This table holds band gap, volume per atom and density of states near the Fermi level of 13 crystals that contain selenium, all worked out by calculation in VASP with rSCAN.

| crystal | band gap (eV) | volume per atom (Å³) | DOS within 0.2 eV of the Fermi level (states/eV per atom) |
|---|---|---|---|
| NiSe (NiAs type) | 0.000 | 15.14 | 0.63 |
| ZnSe (rock salt) | 0.000 | 18.77 | 0.28 |
| ZnSe (NiAs type) | 0.000 | 18.95 | 0.08 |
| Li2NbSe2 (P-4m2) | 0.000 | 20.48 | 0.69 |
| GeSe (CsCl type) | 0.000 | 20.68 | 0.56 |
| IrSe2 (rutile) | 0.000 | 20.83 | 1.12 |
| YSe (rock salt) | 0.000 | 23.81 | 0.49 |
| SnSe (CsCl type) | 0.000 | 24.50 | 0.48 |
| Cd2TeSe (Amm2) | 0.000 | 27.69 | 0.10 |
| BiSe (rock salt) | 0.000 | 28.71 | 0.75 |
| HgSnTeSe (Pmm2) | 0.000 | 29.22 | 0.18 |
| WSe3 (ReO3 type) | 0.000 | 29.48 | 0.67 |
| Sc2GeTe2Se2 (R-3m) | 0.000 | 30.08 | 0.73 |

The smallest volume per atom is that of NiSe, 15.14 Å³. The largest is that of Sc2GeTe2Se2, 30.08 Å³. The density of states near the Fermi level and the volume per atom appear unrelated across this table. Mean volume per atom: 29.00 Å³ for the 3 crystals that contain tellurium, 22.13 Å³ for the rest.